The table below lists the defect formation energy and outward shift of the neighbours of 10 caesium vacancies, calculated with PET-OMat-S in UPET 0.3.1.

```
crystal,crystal structure,defect,defect formation energy (eV),mean outward shift of neighbours (Å)
CsGeI3,R3m,"Cs vacancy, cell of 44 atoms",3.048,0.1
Cs2HfI6,Fm-3m,"Cs vacancy, cell of 35 atoms",3.258,0.0
Cs4PBr,R-3m,"Cs vacancy (next to 1 Br, 6 Cs and 3 P), cell of 23 atoms",0.779,-0.1
CsTeSeO6,Imma,"Cs vacancy, cell of 35 atoms",4.381,0.0
CsH,CsCl type,"Cs vacancy, cell of 31 atoms",0.801,0.1
CsCaCl3,Cmmm,"Cs vacancy, −1.5% biaxial strain in the (110) plane, cell of 29 atoms",4.566,0.1
Cs2BrCl,P4/mmm,"Cs vacancy, cell of 31 atoms",2.894,0.1
CsKHCl,P4mm,"Cs vacancy, cell of 31 atoms",2.110,0.2
Cs5AgSe3,P-62m,"Cs vacancy (3-fold site), cell of 26 atoms",1.526,0.3
Cs2PtC2,P-3m1,"Cs vacancy, cell of 29 atoms",0.930,0.1
```

The Cs vacancy in CsCaCl3 came out with the highest defect formation energy, 4.566 eV. At the other end, the Cs vacancy in Cs4PBr gave 0.779 eV. The defect formation energy and the outward shift of the neighbours appeared unrelated for this set. Only neutral defects were considered. The energies given assumed that atoms were exchanged with the pure elements.